**The maximum atomic spin moments of crystals of space group P4/nmm**

The table below gives the maximum atomic spin moments of 13 crystals of space group P4/nmm, calculated with LDA in VASP. Keep in mind that the structures were not relaxed with the same method: the relaxation was done with PBEsol. Unlike the other columns, the mean atomic mass needs no calculation, since the formula alone fixes it.

\begin{tabular}{lrr}
\hline
crystal & mean atomic mass (u) & max. spin moment of an atom (μB) \\
\hline
RuWO5 & 52.13 & 0.00 \\
Ti2Cu3 & 57.27 & 0.13 \\
CoNiCu4Ag2 & 73.44 & 1.26 \\
CoCu4Ag2Rh & 78.97 & 1.42 \\
CaMnSi & 41.03 & 1.71 \\
MgMnGe & 50.62 & 1.81 \\
CsFeSb & 103.50 & 1.89 \\
CoNiPd4 & 90.55 & 1.93 \\
MnFeP & 47.25 & 2.19 \\
LaFeBiO & 104.93 & 2.41 \\
MnFeSb & 77.51 & 2.91 \\
LiMnAs & 45.60 & 3.21 \\
CsMnSb & 103.20 & 3.56 \\
\hline
\end{tabular}

In this table there is no clear relation between maximum atomic spin moment and mean atomic mass. Of all the crystals listed, CsMnSb has the largest maximum atomic spin moment (3.56 μB) and RuWO5 the smallest (0.00 μB).